The table below lists the elastic constant C33, basal-plane product of resistivity and mean free path and c-axis Drude plasma energy of 8 crystals of space group P3m1, calculated with PBE in VASP 6.6.1.

| crystal | C33 (GPa) | basal-plane product of resistivity and mean free path (×10⁻¹⁶ Ω m²) | c-axis Drude plasma energy (eV) |
|---|---|---|---|
| NbMoCN | 743 | 20.63 | 3.13 |
| AlMoN2 | 478 | 11.57 | 3.50 |
| TiWC | 460 | 51.87 | 1.82 |
| TiMoC | 395 | 21.48 | 2.19 |
| NbSiC2 | 374 | 12.46 | 4.36 |
| CoNiPd | 332 | 5.24 | 5.40 |
| AlNiCu | 266 | 9.31 | 6.70 |
| AlCoCu | 256 | 11.19 | 5.57 |

NbMoCN tops the table for elastic constant C33 with 743 GPa, while AlCoCu comes last with 256 GPa. Crystals with a higher c-axis Drude plasma energy generally have a lower elastic constant C33, although the trend is not without exceptions. NbMoCN and TiWC go against this tendency. NbMoCN has the higher c-axis Drude plasma energy (3.13 eV against 1.82 eV), yet its elastic constant C33 is higher (743 GPa against 460 GPa). The mean elastic constant C33 is 539 GPa among the 3 crystals that contain molybdenum and 338 GPa among the rest.